**Shear modulus, density and Debye temperature across crystals that contain nitrogen**

Below you'll find shear modulus, density and Debye temperature for 8 crystals that contain nitrogen. These are calculated values (PET-OMat-S+D3(BJ), run in UPET 0.3.1). Mean atomic mass is just worked out from the formula, so it isn't a computed result like the other columns.

```
crystal     structure  mean atomic mass (u)  shear modulus (GPa)  density (g/cm³)  elastic Debye temperature (K)
Y3Al3Sb2N8         Pm                    44                   42            5.202                         393.08
YAlIn2N4         Ama2                    50                   50            5.645                         404.07
Mg2GeSnN4          Pc                    37                   69            4.763                         536.82
TaNb2N3            Cm                    68                  225           10.450                         692.36
ScAlInN3         C2/m                    38                  129            5.924                         698.91
AlInBN3          P2_1                    32                  129            5.429                         749.45
ScAl2Ga2N5        P-1                    31                  147            5.460                         810.18
AlGa2BN4        P-42m                    29                  141            5.024                         822.07
```

The highest Debye temperature here belongs to AlGa2BN4, at 822.07 K. The lowest Debye temperature belongs to Y3Al3Sb2N8, at 393.08 K. As a rule, a higher mean atomic mass goes along with a lower Debye temperature in this table, though it doesn't hold for every pair. One exception is TaNb2N3 compared with Y3Al3Sb2N8: the mean atomic mass of TaNb2N3 is higher (68 u against 44 u), but its Debye temperature is higher, at 692.36 K against 393.08 K.